Table of mean nearest-neighbour distance and density for crystals that contain zirconium

We look at 12 crystals that contain zirconium in this table. The mean nearest-neighbour distance and density were calculated with SevenNet-0, using SevenNet 0.13.0. The column for mean atomic mass needs no calculation. The formula gives it directly.

```
crystal            structure  mean nearest-neighbour distance (Å)  density (g/cm³)  mean atomic mass (u)
ZrSi3Ge4                P3m1                                 2.44              4.2                  58.2
ZrHfCo4Ni4              Cmmm                                 2.40              9.2                  74.0
CaZrO3      cubic perovskite                                 2.25              4.1                  35.9
ZrTi2C3                P-3m1                                 2.22              5.5                  37.2
Zr3HfO8                 Cmmm                                 2.21              7.1                  48.3
ZrTiN2                 P-6m2                                 2.20              6.3                  41.8
Sr2ZrO4               I4/mmm                                 2.19              4.9                  47.2
ZrHfO4                I4_1/a                                 2.06              8.0                  55.6
ZrHfGe2O6               Pmm2                                 2.05              6.0                  51.1
ZrCoF6                 Fm-3m                                 2.04              3.2                  33.0
Zr2HfGeO8              P-42m                                 1.97              7.0                  46.8
ZrSiO4                 P-3m1                                 1.76              2.2                  30.6
```

Compare the mean atomic mass with the density. On the whole, a higher mean atomic mass comes with a higher density. ZrSi3Ge4 and Zr2HfGeO8 break the pattern. ZrSi3Ge4 has the higher mean atomic mass, at 58.2 u against 46.8 u. Its density, 4.2 g/cm³, is lower than the 7.0 g/cm³ of Zr2HfGeO8.

Although ZrSi3Ge4 has the heavier atoms, Zr2HfGeO8 is denser. What decides it is the volume per atom, 23.0 Å³ in ZrSi3Ge4 against 11.1 Å³ in Zr2HfGeO8. The density spans a range from 2.2 g/cm³ for ZrSiO4 to 9.2 g/cm³ for ZrHfCo4Ni4.